# Crystals that contain yttrium: band gaps

For 16 crystals that contain yttrium I ran MS2 calculations in VASP 6.6.1. The table shows the resulting band gaps. The crystal structures come from a prior PBE relaxation. The mean atomic mass isn't a calculated result. It follows directly from the formula.

| crystal | mean atomic mass (u) | band gap (eV) |
|---|---|---|
| YAlSi2O7 (C2) | 25.82 | 5.1 |
| YScSi2O7 (C2) | 27.46 | 5.1 |
| LaYAl2O6 (I-42m) | 37.78 | 3.9 |
| YTaSi2O8 (I-4m2) | 37.83 | 3.5 |
| LuYSi2O7 (C2) | 39.28 | 5.1 |
| La2YAlO6 (Pm) | 48.97 | 3.4 |
| LuY3O6 (R3) | 53.77 | 4.6 |
| YTaO4 (I-4m2) | 55.64 | 2.6 |
| YTaO4 (P-4m2) | 55.64 | 2.5 |
| YTaO4 (C2/c) | 55.64 | 4.2 |
| LuY3N4 (Pm-3m) | 62.21 | 0.4 |
| Y4MgScFe2 (R-3m) | 67.07 | 0.0 |
| LaYRu4P4 (C2/m) | 75.60 | 0.0 |
| Y4MgScOs2 (R-3m) | 100.67 | 0.0 |
| YRe2GeC (Cmcm) | 109.19 | 0.0 |
| LaYRu4Sb4 (C2/m) | 111.91 | 0.0 |

- Averaged over the 10 crystals that contain oxygen, the band gap is 4.0 eV. For the rest it is 0.1 eV.
- Crystals with a higher mean atomic mass mostly have a smaller band gap, though not in every case.
- I'd point to LuY3O6 and YTaSi2O8 as one exception. The mean atomic mass is 53.77 u for LuY3O6 and 37.83 u for YTaSi2O8, while the band gap is 4.6 eV for LuY3O6 and 3.5 eV for YTaSi2O8, so the band gap of LuY3O6 is larger despite its higher mean atomic mass.